For 13 crystals that contain chromium, the bulk modulus, Poisson's ratio, Young's modulus and minimum optical phonon frequency given below were calculated with MACE-MPA-0 using MACE.

| crystal | bulk modulus (GPa) | Poisson's ratio | Young's modulus (GPa) | min. optical phonon at Γ (cm⁻¹) |
|---|---|---|---|---|
| HfCrC2 (P4/mmm) | 216 | 0.2118 | 372.69 | -227 |
| CrFeO3 (R32) | 110 | 0.2552 | 160.85 | 98 |
| CrAlWC (P6_3mc) | 210 | 0.2837 | 272.94 | 62 |
| Zr4Cr3N7 (C2/m) | 219 | 0.2914 | 273.77 | 107 |
| CrMo2N3 (R-3c) | 359 | 0.2970 | 437.18 | 107 |
| MgCr4Te8 (R-3m) | 32 | 0.3037 | 37.91 | 47 |
| TiCrCo4 (F-43m) | 182 | 0.3167 | 200.48 | 66 |
| Hf2Ti3CrN6 (P-6) | 212 | 0.3189 | 230.80 | 107 |
| Ta4NbCr3C4 (Pm) | 228 | 0.3216 | 243.81 | 71 |
| ZrNb2CrN4 (Cm) | 262 | 0.3247 | 275.46 | 106 |
| TaCr (Cmmm) | 240 | 0.3298 | 244.95 | 173 |
| NbCrSiC (Pmm2) | 215 | 0.3653 | 174.06 | 120 |
| TaCrC2 (P-6m2) | 168 | 0.3834 | 117.56 | 150 |

- The Young's modulus ranges from 37.91 GPa for MgCr4Te8 to 437.18 GPa for CrMo2N3.
- The bulk modulus and the Young's modulus tend to rise together: a higher bulk modulus usually means a higher Young's modulus.
- For TaCr and HfCrC2, the bulk modulus is 240 GPa and 216 GPa, and the Young's modulus is 244.95 GPa and 372.69 GPa. Here the crystal with the higher bulk modulus has the lower Young's modulus, against the tendency.
- HfCrC2 and NbCrSiC have nearly the same bulk modulus, 216 GPa and 215 GPa, but clearly different Young's moduli, 372.69 GPa and 174.06 GPa.

When a phonon frequency is listed as negative, the frequency is in fact imaginary. This indicates that the structure, in this form, is not stable.